# Results for crystals that contain arsenic: maximum zone-centre phonon frequency without LO shift and mean nearest-neighbour distance

The table below lists the maximum zone-centre phonon frequency without LO shift and mean nearest-neighbour distance of 11 crystals that contain arsenic. All values were calculated with PBE in the unnamed code.

```
crystal             max. phonon at Γ, no LO shift (cm⁻¹)  mean nearest-neighbour distance (Å)
Ga4Bi3As (Amm2)                                      202                               2.6500
GaSbAs2 (P-4m2)                                      203                               2.5974
ZnSnAs2 (P-4m2)                                      222                               2.5327
K2GeAs2 (Ibam)                                       256                               2.8676
Ga4SbAs2P (Pmm2)                                     334                               2.4652
Mg4SiSn3As8 (P3m1)                                   403                               2.5227
Al2GaAsP2 (Imm2)                                     424                               2.3993
OsAsP (Pmn2_1)                                       463                               2.3615
In4CdAs4O (R3m)                                      479                               2.5240
GaB2Sb2As (P3m1)                                     598                               2.2662
B6As (R-3m)                                         1001                               1.7899
```

The mean nearest-neighbour distance and the maximum zone-centre phonon frequency without LO shift move mostly in opposite directions: a larger mean nearest-neighbour distance usually goes with a lower maximum zone-centre phonon frequency without LO shift. The mean nearest-neighbour distance of K2GeAs2 is larger than that of GaSbAs2, 2.8676 Å compared with 2.5974 Å, and still its maximum zone-centre phonon frequency without LO shift is higher: 256 cm⁻¹ for K2GeAs2, 203 cm⁻¹ for GaSbAs2. The comparison of In4CdAs4O with Ga4SbAs2P shows yet another exception of the same kind. With 2.5240 Å, In4CdAs4O has the larger mean nearest-neighbour distance (against 2.4652 Å for Ga4SbAs2P), and still its maximum zone-centre phonon frequency without LO shift, 479 cm⁻¹, is higher than the 334 cm⁻¹ obtained for Ga4SbAs2P. The highest maximum zone-centre phonon frequency without LO shift in this set belongs to B6As (1001 cm⁻¹) and the lowest to Ga4Bi3As (202 cm⁻¹).